We calculated the maximum atomic spin moment, surface energy and band gap of 6 films that contain calcium. The method was PBEsol, and the program was VASP.

```json
[
  {"crystal": "CaMnBi2(100)", "crystal structure": "P4/nmm", "film": "9.0 Å", "max. spin moment of an atom (μB)": 3.2, "surface energy (J/m²)": 0.604, "band gap (eV)": 0.00},
  {"crystal": "CaMn2P2(11-20)", "crystal structure": "P-3m1", "film": "7.5 Å", "max. spin moment of an atom (μB)": 2.6, "surface energy (J/m²)": 1.394, "band gap (eV)": 0.00},
  {"crystal": "CaFe2P2(100)", "crystal structure": "I4/mmm", "film": "7.6 Å", "max. spin moment of an atom (μB)": 1.0, "surface energy (J/m²)": 2.103, "band gap (eV)": 0.00},
  {"crystal": "CaCo2P2(100)", "crystal structure": "I4/mmm", "film": "5.7 Å", "max. spin moment of an atom (μB)": 0.0, "surface energy (J/m²)": 1.607, "band gap (eV)": 0.00},
  {"crystal": "CaMnO3(100)", "crystal structure": "Pnma", "film": "5.3 Å", "max. spin moment of an atom (μB)": 2.6, "surface energy (J/m²)": 1.036, "band gap (eV)": 0.82},
  {"crystal": "CaMn2Sb2(11-20)", "crystal structure": "P-3m1", "film": "6.3 Å", "max. spin moment of an atom (μB)": 2.9, "surface energy (J/m²)": 0.654, "band gap (eV)": 0.00}
]
```

There is an inverse tendency between surface energy and maximum atomic spin moment. Crystals with a higher surface energy mostly show a smaller maximum atomic spin moment. CaFe2P2(100) and CaCo2P2(100) run against this trend. CaFe2P2(100) has the higher surface energy (2.103 J/m² against 1.607 J/m²). Yet its maximum atomic spin moment is larger, at 1.0 μB against 0.0 μB. Of all crystals listed, CaFe2P2(100) has the highest surface energy (2.103 J/m²). CaMnBi2(100) has the lowest surface energy (0.604 J/m²).